The following table gives 11 point defects in crystals that contain aluminium together with their maximum shift of a host atom, outward shift of the neighbours and defect formation energy, as obtained from PET-OMat-S calculations run in UPET.

```
crystal      crystal structure                                             defect  max. shift of a host atom (Å)  mean outward shift of neighbours (Å)  defect formation energy (eV)
SrAlSi                   P-6m2                Al-on-Si antisite, cell of 24 atoms                          0.025                                 0.025                          0.52
AlGa2In2N5                 R3m  Al-on-In antisite (site 2 of 2), cell of 40 atoms                          0.157                                -0.148                         -2.63
Al7Cu                     C2/m  Cu-on-Al antisite (site 2 of 4), cell of 32 atoms                          0.104                                -0.036                         -0.19
AlGaSbAs                    Pm  Al-on-As antisite (site 1 of 4), cell of 32 atoms                          0.085                                 0.017                          2.38
AlIn3N4                    R3m  Al-on-In antisite (site 3 of 3), cell of 32 atoms                          0.241                                -0.202                         -2.75
Al2In3As2P3                R3m  Al-on-In antisite (site 1 of 3), cell of 30 atoms                          0.178                                -0.146                         -0.70
Al2Cu                CdI2 type                Al-on-Cu antisite, cell of 27 atoms                          0.094                                 0.030                          0.24
Ti4AlInC2                P-6m2         Ti vacancy (site 2 of 2), cell of 31 atoms                          0.085                                 0.085                          4.63
AlInSbP                   P3m1                Al-on-In antisite, cell of 36 atoms                          0.150                                -0.145                         -0.34
MnAlAu2                Heusler                Au-on-Al antisite, cell of 32 atoms                          0.106                                 0.106                          0.72
Al3B3AsP5                 Pmm2   P-on-Al antisite (next to 4 P), cell of 24 atoms                          0.048                                 0.011                          2.39
```

The maximum shift of a host atom ranges from 0.025 Å for the Al-on-Si antisite in SrAlSi up to 0.241 Å for the Al-on-In antisite in AlIn3N4. Crystals with a larger maximum shift of a host atom tend to have a lower defect formation energy, although the trend is not strict. One exception is worth pointing out: the Ti vacancy in Ti4AlInC2 has a larger maximum shift of a host atom than the Al-on-Si antisite in SrAlSi (0.085 Å against 0.025 Å), but its defect formation energy is higher, 4.63 eV compared with 0.52 eV.

Each defect here is neutral, and its energy is counted for atoms exchanged with the pure elements.